## Surface energy and mean nearest-neighbour distance of films that contain nitrogen

For each of 15 films that contain nitrogen, the table shows the surface energy and mean nearest-neighbour distance. These figures were computed with r2SCAN, using VASP 6.6.1.

```
crystal        crystal structure    film  surface energy (J/m²)  mean nearest-neighbour distance (Å)
ScInN2(110)               P4/mmm   4.6 Å                   1.08                               2.2011
Sc3AlN4(010)                C2/m   4.6 Å                   3.09                               2.0158
Zr2NbCN2(010)               Imm2   9.1 Å                   1.55                               2.1746
Ti2VN3(001)               I4/mmm  12.5 Å                   1.16                               2.0382
ZrV2N3(10-10)              P-3m1   5.2 Å                   2.04                               1.9029
InN(110)             zinc blende   7.1 Å                   1.51                               2.1086
Al2PN(11-20)                 R3m   3.5 Å                   0.48                               1.9182
Nb2CN(100)                  Imm2   6.0 Å                   2.84                               2.1072
TaNO(100)                 P2_1/c  14.7 Å                   1.53                               1.9963
Ca2BrN(11-20)               R-3m   7.3 Å                   0.89                               2.4593
GdInN2(11-20)               R-3m   3.5 Å                   1.48                               2.1437
Nb3CN2(001)                 Immm   4.7 Å                   2.10                               2.1444
KNO3(11-20)                  R3m  11.0 Å                   0.22                               1.5593
Ti4CN3(11-20)               R-3m   7.5 Å                   3.17                               2.0308
VMoN2(10-10)               P-3m1   9.6 Å                   2.24                               2.0330
```

Sorted by mean nearest-neighbour distance, the crystals show no orderly pattern in their surface energies. Compare Ti2VN3(001) and Ti4CN3(11-20). Their mean nearest-neighbour distances nearly match at 2.0382 Å and 2.0308 Å, while their surface energies are 1.16 J/m² and 3.17 J/m².